**Calculated change in volume per atom and distance to the site's neighbours of point defects in crystals that contain mercury**

Below, 13 point defects in crystals that contain mercury are listed together with their change in volume per atom and distance to the site's neighbours. All values were computed in the unnamed code with PBE.

```
crystal         crystal structure                                           defect  change in volume (%)  mean distance to neighbours (Å)
Hg2TeS                      P-4m2  25% Br, −0.5% biaxial strain in the (001) plane                 3.975                            3.068
Cd2Hg2Te3Se                   R3m                       Sb-doped, cell of 32 atoms                 1.865                            3.013
GaHg2PtPb2                   R-3m                       Ge-doped, cell of 24 atoms                 0.019                            2.962
Zn4Hg4SeS7                   P3m1                                         14.3% Bi                 4.423                            2.938
Mg2Hg2TeSe3                  P3m1                       Sb-doped, cell of 32 atoms                 0.001                            2.795
Cd5Hg2Te6Se                  Imm2                       Sb-doped, cell of 28 atoms                -0.231                            2.789
SrHgPBr                      Pmm2                       Se-doped, cell of 32 atoms                -0.162                            2.706
Zn3Cd8HgSe10S2                 P1                       Sb-doped, cell of 24 atoms                 1.651                            2.701
CdHg2Te2Se                   P3m1                       As-doped, cell of 24 atoms                -0.713                            2.630
Cu2HgSnS4                   I-42m                       Sb-doped, cell of 32 atoms                 0.698                            2.572
CdHg5S6                        Pm                                           10% Al                -0.982                            2.331
CaHgGeSe3                     P-6                       Al-doped, cell of 36 atoms                -1.958                            2.313
MgHgS2                      P-4m2                       Al-doped, cell of 32 atoms                -0.592                            2.306
```

- Hg2TeS with 25% Br and Al-doped MgHgS2 mark the two ends of the distance to the site's neighbours range, at 3.068 Å and 2.306 Å respectively.
- A larger distance to the site's neighbours is, for most entries, accompanied by a larger change in volume per atom.
- Compared with Sb-doped Cu2HgSnS4, Sb-doped Cd5Hg2Te6Se combines a larger distance to the site's neighbours (2.789 Å versus 2.572 Å) with a smaller change in volume per atom (-0.231 % versus 0.698 %), contrary to the tendency stated above.
- The comparison of Sb-doped Mg2Hg2TeSe3 with Sb-doped Zn3Cd8HgSe10S2 also departs from the trend. Although the distance to the site's neighbours of Sb-doped Mg2Hg2TeSe3 is larger (2.795 Å compared with 2.701 Å), its change in volume per atom of 0.001 % is smaller than the 1.651 % found for Sb-doped Zn3Cd8HgSe10S2.
- For the crystals that contain tellurium, 5 in number, the distance to the site's neighbours averages 2.859 Å. The others average 2.604 Å.